Fermi velocity, bulk modulus and volume per atom of crystals of the NiAs type

Here we look at 6 crystals of the NiAs type. Their Fermi velocity, bulk modulus and volume per atom were calculated with PBE+D3(BJ) in CP2K and are given in the table. Unlike the other columns, the mean atomic mass is not calculated here but taken from the formula.

```
crystal  mean Fermi velocity (×10⁵ m/s)  bulk modulus (GPa)  volume per atom (Å³)  mean atomic mass (u)
AlP                               5.945              111.57                15.641                    29
AlAs                              6.744               90.65                17.916                    51
InP                               6.577               80.17                20.929                    73
InSn                             10.265               43.33                29.130                   117
AuSn                             11.368               84.36                23.134                   158
BiSb                              6.826               53.16                32.203                   165
```

On the whole, the bulk modulus goes down as the volume per atom goes up: where the volume per atom is larger, the bulk modulus tends to be lower. The tendency does not hold everywhere. Compare AuSn and InP: the volume per atom is 23.134 Å³ for AuSn and 20.929 Å³ for InP, while the bulk modulus is 84.36 GPa for AuSn and 80.17 GPa for InP, so the bulk modulus of AuSn is higher. The highest bulk modulus belongs to AlP (111.57 GPa). The lowest bulk modulus belongs to InSn (43.33 GPa).